## Transverse speed of sound, shear modulus and formation energy for a set of crystals of space group P-43m

I calculated transverse speed of sound, shear modulus and formation energy for 9 crystals of space group P-43m with PET-OMAD-S, using UPET. The results are collected in the table below.

\begin{tabular}{lrrr}
\hline
crystal & transverse speed of sound (km/s) & shear modulus (GPa) & formation energy (eV/atom) \\
\hline
Cu3SbTe4 & 1.403 & 14 & 0.054 \\
Li4AlGa3C4 & 5.270 & 120 & 0.047 \\
HfTi3C4 & 2.886 & 47 & -0.131 \\
ZnHg3Te4 & 1.358 & 14 & -0.195 \\
Li4Al4SiGe3 & 3.883 & 46 & -0.275 \\
TaCu3S4 & 2.177 & 25 & -0.630 \\
Na5Li3Te4 & 1.726 & 9 & -0.910 \\
Na3Li4AgS4 & 2.009 & 10 & -1.024 \\
Al3BN4 & 6.926 & 159 & -1.239 \\
\hline
\end{tabular}

The highest transverse speed of sound in the table belongs to Al3BN4 (6.926 km/s), the lowest to ZnHg3Te4 (1.358 km/s). In most cases I see a higher shear modulus go along with a higher transverse speed of sound. This does not hold for Na5Li3Te4 and ZnHg3Te4. Although Na5Li3Te4 has the higher transverse speed of sound (1.726 km/s against 1.358 km/s), its shear modulus of 9 GPa is lower than that of ZnHg3Te4, 14 GPa. I separated the 3 crystals that contain aluminium from the rest. Their mean transverse speed of sound is 5.360 km/s, that of the rest 1.927 km/s.